**Calculated maximum atomic spin moment and gap between filled and empty levels of antimony-doped crystals**

The table lists the maximum atomic spin moment and gap between filled and empty levels of 6 antimony-doped crystals, calculated with LDA in SIESTA 5.4.2. Structural relaxation was done beforehand with PBEsol, a different method from that of the calculations themselves.

| crystal | crystal structure | defect | max. spin moment of an atom (μB) | gap between filled and empty levels (eV) |
|---|---|---|---|---|
| SrLi4Se2Br2 | P4/mmm | Sb-doped, cell of 36 atoms | 0.641 | 0.133 |
| Zn4CdSe4S | R3m | Sb-doped, cell of 30 atoms | 0.457 | 0.100 |
| SiO2 | P1 | Sb-doped, cell of 48 atoms | 0.347 | 0.561 |
| Na2GeO3 | Cmc2_1 | Sb-doped, cell of 36 atoms | 0.216 | 0.000 |
| SnSiO4 | I-4 | Sb-doped, cell of 30 atoms | 0.163 | 0.000 |
| Pt3Se5S | – | Sb-doped, sheet, cell of 36 atoms | 0.124 | 0.000 |

There is a tendency for a larger maximum atomic spin moment to go with a larger gap between filled and empty levels. The trend does not hold everywhere. Compared with Sb-doped SiO2, Sb-doped SrLi4Se2Br2 has a larger maximum atomic spin moment (0.641 μB against 0.347 μB), but its gap between filled and empty levels is smaller (0.133 eV against 0.561 eV).